# Band gaps for a set of crystals that contain calcium

Using LDA as implemented in CP2K, the band gaps of 8 crystals that contain calcium were calculated. The results are shown below. The crystal structures had been relaxed with PBE before these calculations. The mean atomic mass is not a result of the calculations but follows directly from the formula.

```
crystal,structure,mean atomic mass (u),band gap (eV)
CaTi2PbO6,P4/mmm,43.90,1.728
CaLaInO4,I4mm,51.11,2.637
CaZnI2F2,R-3m,66.21,2.785
CaNi4O8,R-3m,30.99,0.000
CaNi2Si2,I4/mmm,42.73,0.000
CaZnF4,I4_1/a,30.24,4.844
CaMnBi2,P4/nmm,128.24,0.000
CaMnI2F2,R-3m,64.47,1.749
```

The band gap does not follow the mean atomic mass in any clear way here. Among the 3 crystals that contain fluorine, the band gap averages 3.126 eV, while the others average 0.873 eV.